Notes on outward shift of the neighbours, defect formation energy and maximum shift of a host atom in point defects in crystals that contain osmium

For each of 11 point defects in crystals that contain osmium, the outward shift of the neighbours, defect formation energy and maximum shift of a host atom were calculated with PET-MAD-S 1.6, using UPET 0.3.1, and are entered in the table.

```
crystal    crystal structure                                                      defect  mean outward shift of neighbours (Å)  defect formation energy (eV)  max. shift of a host atom (Å)
Cd3Os4Si3               C2/m  Si vacancy (next to 2 Cd, 5 Os and 5 Si), cell of 29 atoms                                 -0.06                         2.989                            0.3
Al4RuOs                 C2/m  Al vacancy (next to 9 Al, 3 Os and 2 Ru), cell of 35 atoms                                 -0.04                         2.106                            0.3
ThOsSi3                 I4mm                  Si vacancy (5-fold site), cell of 24 atoms                                  0.17                         1.646                            0.2
LaOs4As12               Im-3                                As vacancy, cell of 33 atoms                                  0.13                         3.043                            0.2
TiOsP                  P-62m                                Os vacancy, cell of 26 atoms                                 -0.03                         1.063                            0.2
CsOs2O6                Fd-3m                                Cs vacancy, cell of 35 atoms                                  0.05                         3.659                            0.2
TiOs               CsCl type                                Ti vacancy, cell of 31 atoms                                  0.02                         3.107                            0.1
OsB2                    Pmmn                                Os vacancy, cell of 23 atoms                                 -0.06                         3.764                            0.1
Li2IrOsO6                R-3                         Ir-on-Os antisite, cell of 40 atoms                                  0.04                         1.384                            0.1
Zr2CuOs               P4/mmm                                Cu vacancy, cell of 31 atoms                                 -0.03                         1.016                            0.0
Os                       hcp                                Os vacancy, cell of 35 atoms                                 -0.01                         3.134                            0.0
```

The Os vacancy in OsB2 has the highest defect formation energy, at 3.764 eV. The Cu vacancy in Zr2CuOs has the lowest, at 1.016 eV. No clear trend links the defect formation energy to the maximum shift of a host atom here.